# Table of change in volume per atom and distance to the site's neighbours for point defects in crystals that contain tin

The table covers 9 point defects in crystals that contain tin. Their change in volume per atom and distance to the site's neighbours were obtained from calculations with PBE+D3(BJ) in VASP 6.6.1.

| crystal | crystal structure | defect | change in volume (%) | mean distance to neighbours (Å) |
|---|---|---|---|---|
| Sn3Se4S2 | P3m1 | 25% Cl | 1.42 | 2.848 |
| Ti2Sn3Se5S5 | P3m1 | 11.1% Sb | -0.04 | 2.710 |
| TiPtSnSe6 | P3m1 | As-doped, cell of 36 atoms | -1.05 | 2.667 |
| SnSeS | P6_3mc | 12.5% Sb, +1.6% biaxial strain in the (0001) plane | -1.49 | 2.690 |
| GeSnSe4 | P-3m1 | Ga-doped, cell of 24 atoms | -1.81 | 2.623 |
| TiSnS4 | P-3m1 | 25% As | -1.83 | 2.642 |
| CuSnO2 | P4mm | Li-doped, cell of 32 atoms | -2.12 | 2.034 |
| Sn3PbO4 | P4mm | 8.33% Ga | -2.61 | 2.191 |
| TiSnSeS3 | P3m1 | Ga-doped, cell of 24 atoms | -4.01 | 2.465 |

A larger distance to the site's neighbours mostly goes with a larger change in volume per atom. Ga-doped TiSnSeS3 and Li-doped CuSnO2 do not follow this: Ga-doped TiSnSeS3 has the larger distance to the site's neighbours (2.465 Å against 2.034 Å), but its change in volume per atom is smaller (-4.01 % against -2.12 %). The change in volume per atom ranges from -4.01 % for Ga-doped TiSnSeS3 to 1.42 % for Sn3Se4S2 with 25% Cl.